# The minimum direct gap and effective hole mass of crystals of three elements

For 13 crystals of three elements, the minimum direct gap and effective hole mass come from calculations with TASK in GPAW. The table collects them. The structures used here were relaxed with PBE+D3(BJ) before these calculations were made.

| crystal | minimum direct gap (eV) | hole mass (mₑ) |
|---|---|---|
| WMoSe4 (P-6m2) | 1.489 | 0.807 |
| ZrPtS4 (P2/m) | 1.223 | 0.566 |
| TiAsCl (P3m1) | 1.252 | 2.780 |
| WTeS (R3m) | 1.794 | 0.698 |
| MoTeS (R3m) | 1.663 | 0.764 |
| W4TeSe7 (Cm) | 1.424 | 0.786 |
| WTeSe (P6_3mc) | 1.586 | 0.812 |
| MoSeS (P6_3mc) | 1.777 | 0.726 |
| Ga8Se7S (P3m1) | 2.021 | 0.369 |
| HfPtS4 (P2/m) | 1.322 | 0.619 |
| TiPtS4 (P2/m) | 0.749 | 0.519 |
| PtSnS4 (P2/m) | 1.512 | 0.584 |
| AlInS3 (Cm) | 2.984 | 0.828 |

Here the effective hole mass and the minimum direct gap seem unrelated. Neither tracks the other in a clear way. A similar effective hole mass does not mean a similar minimum direct gap. WTeSe has 0.812 mₑ and AlInS3 has 0.828 mₑ, but their minimum direct gaps are 1.586 eV and 2.984 eV. The series TiPtS4 0.749 eV, ZrPtS4 1.223 eV, HfPtS4 1.322 eV replaces one element by the next one down its group. The minimum direct gap increases at every step. The 4 crystals that contain platinum have a mean minimum direct gap of 1.202 eV. The others have a mean of 1.777 eV.